### Tabulated mean nearest-neighbour distance and surface energy for films that contain sulfur

Here we turn to 11 films that contain sulfur. Their mean nearest-neighbour distance and surface energy, as listed in the table, come from calculations with MACE-MPA-0 performed in MACE.

\begin{tabular}{lrrrr}
\hline
crystal & crystal structure & film & mean nearest-neighbour distance (Å) & surface energy (J/m²) \\
\hline
CsAg3S2(100) & C2/m & 21.9 Å & 2.6765 & 0.4 \\
Be2Cd2TeS3(11-20) & P3m1 & 5.9 Å & 2.2878 & 0.1 \\
ZrSO(001) & P2\_13 & 11.5 Å & 2.2085 & 1.4 \\
LaAgSO(100) & P4/nmm & 12.3 Å & 2.4374 & 0.8 \\
CaSO4(110) & F-43m & 9.0 Å & 1.5992 & 0.4 \\
InS(010) & Pnnm & 16.0 Å & 2.5472 & 0.6 \\
Ag3PS4(100) & Pmn2\_1 & 3.8 Å & 2.1926 & 0.3 \\
ZnS(11-20) & P6\_3mc & 5.8 Å & 2.3020 & 0.4 \\
RbYS2(11-20) & R-3m & 6.1 Å & 2.8184 & 0.7 \\
Mg2AlAgS4(100) & I-42m & 11.3 Å & 2.3182 & 0.8 \\
Ni3S2(10-11) & R32 & 8.1 Å & 2.2207 & 0.8 \\
\hline
\end{tabular}

Ordering the crystals by surface energy does not bring any clear order into their values of mean nearest-neighbour distance. The largest mean nearest-neighbour distance in the table, 2.8184 Å, belongs to RbYS2(11-20), whereas CaSO4(110) has the smallest, 1.5992 Å.